# Table of ionisation energy and band gap for films with (11-20) faces

Here we look at 10 films with (11-20) faces. Their ionisation energy and band gap were calculated in Quantum ESPRESSO 7.5 with PW91, and the table below shows the results. All calculations start from structures that were relaxed with PBEsol in a previous step.

```
crystal              crystal structure                    film  ionisation energy (eV)  band gap (eV)
Y2Al3Ga5N10(11-20)                   –   8 Å, Y at the surface                     3.7          1.737
Pb2SeS(11-20)                     R-3m                   8.5 Å                     4.7          1.191
GaAlN2(11-20)                        –  8 Å, Al at the surface                     5.7          2.178
BiP(11-20)                         R3m                   6.1 Å                     4.6          0.293
CaZn2SbAs(11-20)                  P3m1                   8.5 Å                     4.1          0.759
Sc2Al3Ga5N10(11-20)                  –  8 Å, Sc at the surface                     4.5          2.102
InN(11-20)                    wurtzite                   7.1 Å                     5.4          0.580
BeO(11-20)                    wurtzite                   8.1 Å                     7.4          5.995
LaAlO3(11-20)                     R-3c                  10.7 Å                     6.3          3.835
MgZn2S3(11-20)                    P3m1                   7.7 Å                     6.2          2.737
```

The ionisation energy is highest for BeO(11-20), at 7.4 eV, and lowest for Y2Al3Ga5N10(11-20), at 3.7 eV. As a rule, though not without exceptions, the crystals whose ionisation energy is higher are also those whose band gap is larger. You can see an exception in BiP(11-20) and Y2Al3Ga5N10(11-20): BiP(11-20) has the higher ionisation energy of the two, 4.6 eV compared with 3.7 eV, and still its band gap (0.293 eV) is smaller than that of Y2Al3Ga5N10(11-20) (1.737 eV).